# Crystals of space group I4/m, calculated net spin moments per atom

Table lists 8 crystals of space group I4/m with net spin moments per atom, calculated with PBEsol in FLEUR MaX-R8.1. Crystal structures were relaxed with r2SCAN before these calculations. Note on mean atomic mass: derived from the formula only.

| crystal | mean atomic mass (u) | net moment per atom (μB) |
|---|---|---|
| Ti4CrN5 | 31.35 | 0.19 |
| Sr2ZrRuO6 | 46.35 | 0.20 |
| Sr2HfRuO6 | 55.08 | 0.20 |
| Sr2NiMoO6 | 42.59 | 0.20 |
| Sr2RuSnO6 | 49.10 | 0.20 |
| Hf4CrN5 | 83.60 | 0.25 |
| CrPd4 | 95.54 | 0.64 |
| Co4W | 83.91 | 0.78 |

Crystals with a higher mean atomic mass mostly have a larger net spin moment per atom as well. CrPd4 vs Co4W: the mean atomic mass of CrPd4 is higher (95.54 u vs 83.91 u), its net spin moment per atom smaller (0.64 μB vs 0.78 μB). Contrary to the trend. Similar mean atomic mass, different net spin moment per atom: Hf4CrN5 (83.60 u, 0.25 μB) and Co4W (83.91 u, 0.78 μB). Mean net spin moment per atom: 0.20 μB for the 4 crystals that contain oxygen, 0.47 μB for the others.

Caveat: some of these crystals exist only on paper, and calculations of this kind do not show which of them can be made.